Below are 7 crystals of space group R-3c with their formation energy, density of states near the Fermi level and volume per atom, all calculated with PBEsol using VASP.

```
crystal  formation energy (eV/atom)  DOS within 0.2 eV of the Fermi level (states/eV per atom)  volume per atom (Å³)
V2O3                          -2.39                                                      0.882                   9.4
Mn2Te3                        -0.14                                                      0.742                  22.0
Ti2O3                         -3.04                                                      0.558                  10.2
FeCS3                         -0.03                                                      0.473                  13.0
NiBiO3                        -1.05                                                      0.435                  10.9
Hf3N2                         -1.63                                                      0.379                  13.5
NaS3N                          0.02                                                      0.101                  18.3
```

The highest formation energy belongs to NaS3N, at 0.02 eV/atom, and the lowest formation energy to Ti2O3, at -3.04 eV/atom. Crystals with a higher formation energy mostly have a larger volume per atom. The tendency does not hold for V2O3 against Ti2O3. With a formation energy of -2.39 eV/atom against -3.04 eV/atom, V2O3 still has a volume per atom of 9.4 Å³, which is smaller than the 10.2 Å³ of Ti2O3.